The table below lists the formation energy and mean nearest-neighbour distance of 9 crystals that contain oxygen, calculated with PBE+D3(BJ) in the unnamed code.

| crystal | formation energy (eV/atom) | mean nearest-neighbour distance (Å) |
|---|---|---|
| ZnSnO2 (Imma) | -1.158 | 2.0711 |
| P4S3O3 (C2) | -0.771 | 1.8097 |
| KLiH2O2 (C2) | -1.374 | 1.3826 |
| MgSn3O4 (Pmm2) | -1.559 | 2.1130 |
| Zn3Sn5O8 (P4mm) | -1.203 | 2.1447 |
| TaBiSe2O2 (P3m1) | -0.800 | 2.4179 |
| HfO2 (P4_2/nmc) | -3.483 | 2.0679 |
| TiO2 (fluorite) | -2.813 | 2.0779 |
| HfO2 (P2_1/c) | -3.528 | 2.0804 |

The highest formation energy in the table belongs to P4S3O3, with -0.771 eV/atom. At the other end of the range lies HfO2 (P2_1/c), with -3.528 eV/atom. No clear relation between mean nearest-neighbour distance and formation energy is apparent in this table.